In the table below are the band gap and formation energy of 14 crystals of space group I-42d that contain nitrogen. These values were not taken from elsewhere but calculated by us with PBE in VASP. Unlike the other columns, the mean atomic mass was not calculated but taken from the formula of each crystal.

<table>
<tr><th>crystal</th><th>mean atomic mass (u)</th><th>band gap (eV)</th><th>formation energy (eV/atom)</th></tr>
<tr><td>BeSiN2</td><td>16</td><td>3.6</td><td>-1.225</td></tr>
<tr><td>MgSiN2</td><td>20</td><td>3.5</td><td>-1.157</td></tr>
<tr><td>Si2GeN4</td><td>26</td><td>3.1</td><td>-0.663</td></tr>
<tr><td>HfSi2N4</td><td>42</td><td>3.0</td><td>-1.145</td></tr>
<tr><td>ZrSi2N4</td><td>29</td><td>2.8</td><td>-1.115</td></tr>
<tr><td>TiSi2N4</td><td>23</td><td>2.1</td><td>-1.041</td></tr>
<tr><td>ScInN2</td><td>47</td><td>1.8</td><td>-0.752</td></tr>
<tr><td>Zr2SiN4</td><td>38</td><td>1.4</td><td>-1.325</td></tr>
<tr><td>InAlN2</td><td>42</td><td>1.3</td><td>-0.625</td></tr>
<tr><td>TiSn2N4</td><td>49</td><td>1.3</td><td>-0.184</td></tr>
<tr><td>Ti2SiN4</td><td>26</td><td>1.2</td><td>-1.154</td></tr>
<tr><td>MgSnN2</td><td>43</td><td>1.0</td><td>-0.344</td></tr>
<tr><td>GaInN2</td><td>53</td><td>0.3</td><td>-0.158</td></tr>
<tr><td>GeSnN2</td><td>55</td><td>0.0</td><td>0.341</td></tr>
</table>

Of all the entries, BeSiN2 shows the largest band gap, namely 3.6 eV, and GeSnN2 the smallest, namely 0.0 eV. As the mean atomic mass becomes higher, the band gap generally becomes smaller, though a few crystals may depart from this pattern. The comparison between HfSi2N4 and Ti2SiN4 runs the other way. Although the mean atomic mass of HfSi2N4 is higher, at 42 u against 26 u, its band gap is larger, at 3.0 eV against 1.2 eV. Along TiSi2N4 2.1 eV, ZrSi2N4 2.8 eV, HfSi2N4 3.0 eV, where only one element is replaced by the next one down its group, each step brings a rise in the band gap.